## Table of formation energy and volume per atom for crystals that contain strontium

For 14 crystals that contain strontium, the formation energy and volume per atom were calculated with PBEsol using VASP 6.6.1. The results are given in the table. Unlike the other columns, the mean atomic mass was derived from the formula.

| crystal | structure | formation energy (eV/atom) | volume per atom (Å³) | mean atomic mass (u) |
|---|---|---|---|---|
| SrCa3 | P6_3/mmc | 0.01 | 43.5 | 52.0 |
| SrAg4BiSb | R3m | -0.26 | 23.1 | 121.4 |
| SrPd3Pt2 | Cmmm | -0.44 | 18.1 | 132.8 |
| BaSrBi3Sb3 | P-4m2 | -0.48 | 30.4 | 152.1 |
| Sr3Zn6Sb3As2P | P31m | -0.54 | 23.8 | 80.1 |
| BaNa4SrCd2Sb4 | Pm | -0.61 | 29.7 | 85.7 |
| BaSrGa2As2 | Pm | -0.72 | 26.6 | 85.7 |
| Sr3GaN3 | P6_3/m | -0.76 | 18.8 | 53.5 |
| SrZrPd2Sb2 | R3m | -0.87 | 23.7 | 105.9 |
| BaSr2Pb3O9 | P4/mmm | -1.73 | 15.3 | 71.9 |
| SrGe2PbO6 | Fm-3m | -1.90 | 11.2 | 53.6 |
| Sr2TaSnO6 | P4/mmm | -2.63 | 13.7 | 57.1 |
| Sr2TaInO6 | P4/mmm | -2.69 | 13.7 | 56.7 |
| SrTiO3 | R3m | -3.28 | 11.8 | 36.7 |

A larger volume per atom is mostly accompanied by a higher formation energy in this table. Although the volume per atom of BaNa4SrCd2Sb4 (29.7 Å³) is larger than that of SrAg4BiSb (23.1 Å³), the formation energy of BaNa4SrCd2Sb4 (-0.61 eV/atom) is lower than that of SrAg4BiSb (-0.26 eV/atom).